The table that follows reports the surface energy and work function of 10 films with (111) faces, each calculated with r2SCAN in VASP 6.6.1.

```
crystal     crystal structure    film  surface energy (J/m²)  work function (eV)
Sr(111)                   bcc  13.5 Å                   0.46                2.48
SrCa3(111)         Cu3Au type  12.9 Å                   0.46                2.96
YSn3(111)          Cu3Au type   5.4 Å                   0.55                3.83
Ac3La(111)         Cu3Au type   9.4 Å                   0.65                2.96
AcH2(111)            fluorite   6.7 Å                   0.65                2.04
Al3Cu(111)         Cu3Au type   4.5 Å                   0.89                4.32
Cu3Ag(111)         Cu3Au type   6.4 Å                   1.33                4.76
Pd(111)                   fcc   8.9 Å                   1.56                5.29
TiPt3(111)         Cu3Au type   6.8 Å                   1.97                5.23
Ru(111)                   fcc  10.9 Å                   2.49                4.96
```

There is a broad tendency for the work function to be larger in crystals whose surface energy is higher. The trend does not hold for AcH2(111) and SrCa3(111). Although the surface energy of AcH2(111), 0.65 J/m², is higher than that of SrCa3(111), 0.46 J/m², its work function is smaller, at 2.04 eV against 2.96 eV. Ru(111) and Pd(111) likewise do not follow the pattern: with a surface energy of 2.49 J/m², Ru(111) lies above Pd(111) at 1.56 J/m², but the work function of Ru(111), 4.96 eV, is smaller than the 5.29 eV found for Pd(111).